For 10 crystals with the cubic perovskite structure that contain oxygen, the Debye temperature, elastic constant C11, density and elastic constant C44 were calculated with r2SCAN in VASP 6.6.1. The values are collected in the following table.

```
crystal  elastic Debye temperature (K)  C11 (GPa)  density (g/cm³)  C44 (GPa)
CaTiO3                             797      369.5              3.9        107
SrTiO3                             705      351.2              5.1        122
SrZrO3                             588      344.2              5.3         80
CaSnO3                             600      342.1              5.3         79
BaCrO3                             515      230.7              6.5        137
BaGeO3                             596      277.4              7.1        162
SrHfO3                             525      376.6              7.5         90
BaPbO3                             387      234.2              8.1         62
LuCuO3                             487      393.5              9.2         73
TlBiO3                             338      233.4              9.9         52
```

The table shows a tendency for the density to be lower in crystals whose Debye temperature is higher. BaGeO3 and SrZrO3 run against this tendency. BaGeO3 has the higher Debye temperature of the two (596 K and 588 K), while its density is higher (7.1 g/cm³ and 5.3 g/cm³). The series SrTiO3 5.1 g/cm³, SrZrO3 5.3 g/cm³, SrHfO3 7.5 g/cm³ differs in only one element, taken from successive rows of the same group. The density rises at each step.